Density and mean nearest-neighbour distance of crystals that contain tungsten

For 11 crystals that contain tungsten, we calculated the density and mean nearest-neighbour distance with LDA in SIESTA, and the results are collected in the table below.

| crystal | structure | density (g/cm³) | mean nearest-neighbour distance (Å) |
|---|---|---|---|
| CaMg14W | P-6m2 | 2.757 | 2.968 |
| ZrNb2WSe8 | Imm2 | 7.016 | 2.584 |
| NbWN2Cl2 | Cm | 7.156 | 2.165 |
| TaWSe2S2 | P-6m2 | 8.595 | 2.490 |
| Hf2W2Te6SeS | Pm | 8.960 | 2.645 |
| Ti3VW2N6 | Amm2 | 9.727 | 2.084 |
| TaW3Te8 | Imm2 | 9.918 | 2.726 |
| Ta3WO8 | P2/m | 10.532 | 1.983 |
| Nb2WCN2 | Immm | 10.904 | 2.156 |
| VW | Fd-3m | 13.830 | 2.636 |
| TaNbW5Mo | R3m | 16.977 | 2.709 |

Of all entries, TaNbW5Mo has the highest density (16.977 g/cm³) and CaMg14W the lowest (2.757 g/cm³). For these crystals, knowing the density gives little indication of the mean nearest-neighbour distance. The density hardly distinguishes Ti3VW2N6 (9.727 g/cm³) from TaW3Te8 (9.918 g/cm³), but the mean nearest-neighbour distance does, at 2.084 Å and 2.726 Å.